This brief collects calculated values of maximum gap near the Fermi level and change in volume per atom for 6 point defects in crystals that contain lead. All calculations were done with PBE in Quantum ESPRESSO 7.5.

```
crystal	crystal structure	defect	max. gap near the Fermi level (eV)	change in volume (%)
PbS	rock salt	Sn-doped, cell of 32 atoms	0.27	-0.44
HfTiPb2O6	Pmm2	16.7% F	2.42	0.73
Ca3PbF8	Cmmm	Cl-doped, cell of 24 atoms	4.94	6.77
PbTiO3	P4mm	25% Ag	1.99	-2.11
BaZr2PbO6	Pmm2	8.33% F	2.57	0.64
PbClF	P4/nmm	25% In, −1.5% biaxial strain in the (001) plane	1.21	-0.52
```

In most cases, a crystal whose change in volume per atom is larger also has a larger maximum gap near the Fermi level. One exception is Sn-doped PbS. Its change in volume per atom of −0.44 % is larger than the −2.11 % of PbTiO3 with 25% Ag, but its maximum gap near the Fermi level, 0.27 eV, is smaller than that of PbTiO3 with 25% Ag, 1.99 eV. At 4.94 eV, the maximum gap near the Fermi level of Cl-doped Ca3PbF8 is the largest in the set. At the other end is Sn-doped PbS, with 0.27 eV.